Point defects in crystals that contain platinum compared by outward shift of the neighbours and maximum shift of a host atom

Below are outward shift of the neighbours and maximum shift of a host atom for 15 point defects in crystals that contain platinum. All numbers come from MACE-MPA-0 calculations run in MACE.

| crystal | crystal structure | defect | mean outward shift of neighbours (Å) | max. shift of a host atom (Å) |
|---|---|---|---|---|
| HfPtSi2 | Pmn2_1 | Hf-on-Pt antisite, cell of 32 atoms | 0.07 | 0.703 |
| In6PtGe2O9 | Fm-3m | Ge-on-In antisite, cell of 36 atoms | −0.06 | 0.356 |
| LiCdPtSn | F-43m | Sn-on-Pt antisite, cell of 32 atoms | 0.14 | 0.337 |
| CaPt3O4 | Pm-3n | O vacancy, cell of 31 atoms | −0.33 | 0.333 |
| PdPtTe2Se2 | Pm | Pt-on-Se antisite (next to 1 Pd and 2 Pt), cell of 24 atoms | −0.07 | 0.310 |
| GaInPt | half-Heusler | Pt vacancy, cell of 23 atoms | −0.09 | 0.286 |
| Pt4Si3Ge | Pm | Pt vacancy (site 1 of 4), cell of 31 atoms | −0.12 | 0.243 |
| Al8CuPtW2 | P4/mmm | W vacancy (next to 8 Al and 2 Pt), cell of 23 atoms | −0.04 | 0.182 |
| AlPt | P2_13 | Pt vacancy, cell of 31 atoms | −0.04 | 0.099 |
| PdPtSiGe | Pmc2_1 | Ge vacancy, cell of 31 atoms | −0.04 | 0.097 |
| PdPtS4 | – | Pd-on-S antisite (next to 1 Pd and 2 Pt), sheet, cell of 36 atoms | 0.05 | 0.090 |
| Al10Co3PtRh | Pm | Co vacancy (next to 8 Al, 1 Co and 1 Rh), cell of 29 atoms | −0.01 | 0.086 |
| CoPtSiGe | Pm | Ge-on-Si antisite (site 1 of 2), cell of 32 atoms | 0.05 | 0.075 |
| Pt2SiGe | P4mm | Si-on-Ge antisite, cell of 32 atoms | −0.06 | 0.073 |
| Al2Pt | antifluorite | Al vacancy, cell of 23 atoms | 0.03 | 0.031 |

Here the maximum shift of a host atom gives no useful hint about the outward shift of the neighbours. The outward shift of the neighbours ranges from −0.33 Å for the O vacancy in CaPt3O4 to 0.14 Å for the Sn-on-Pt antisite in LiCdPtSn. With maximum shifts of a host atom of 0.337 Å and 0.333 Å, the Sn-on-Pt antisite in LiCdPtSn and the O vacancy in CaPt3O4 are close, but their outward shifts of the neighbours of 0.14 Å and −0.33 Å are not.